## Germanium-doped crystals that contain bismuth: calculated maximum gap near the Fermi level and distance to the site's neighbours

The table lists maximum gap near the Fermi level and distance to the site's neighbours for 13 germanium-doped crystals that contain bismuth, all calculated at the r2SCAN level with the unnamed code.

```
crystal    crystal structure                      defect  max. gap near the Fermi level (eV)  mean distance to neighbours (Å)
Bi2SeO2               I4/mmm  Ge-doped, cell of 25 atoms                                0.29                           2.7477
Sr2ZnBiP              P2_1/m  Ge-doped, cell of 30 atoms                                0.46                           2.4607
La3Au3Bi4              I-43d  Ge-doped, cell of 40 atoms                                0.52                           2.6596
BiVO4                 I4_1/a  Ge-doped, cell of 24 atoms                                0.86                           2.4877
BaBiO3                   R-3  Ge-doped, cell of 30 atoms                                0.91                           1.9435
Bi2O3                   P31c  Ge-doped, cell of 40 atoms                                1.16                           1.8010
TaBiO4                   P-1  Ge-doped, cell of 24 atoms                                1.26                           2.4246
Ti4Bi2O11               C2/m  Ge-doped, cell of 51 atoms                                1.43                           2.2470
SrBi2O6                P-31m  Ge-doped, cell of 27 atoms                                1.54                           1.9032
BiPO5                     Cc  Ge-doped, cell of 42 atoms                                1.69                           2.2946
InBiO3                   R3c  Ge-doped, cell of 40 atoms                                1.79                           2.2963
GaBiTeO6                P312  Ge-doped, cell of 54 atoms                                2.66                           1.9046
AlBiO3                   R3c  Ge-doped, cell of 40 atoms                                3.22                           1.9028
```

The maximum gap near the Fermi level mostly runs against the distance to the site's neighbours here, with some exceptions. Compare Ge-doped InBiO3 with Ge-doped Bi2O3. The distance to the site's neighbours of Ge-doped InBiO3 is 2.2963 Å, that of Ge-doped Bi2O3 1.8010 Å, and yet the maximum gap near the Fermi level of Ge-doped InBiO3 (1.79 eV) is larger than that of Ge-doped Bi2O3 (1.16 eV). Of all entries, Ge-doped Bi2SeO2 has the largest distance to the site's neighbours (2.7477 Å) and Ge-doped Bi2O3 the smallest (1.8010 Å).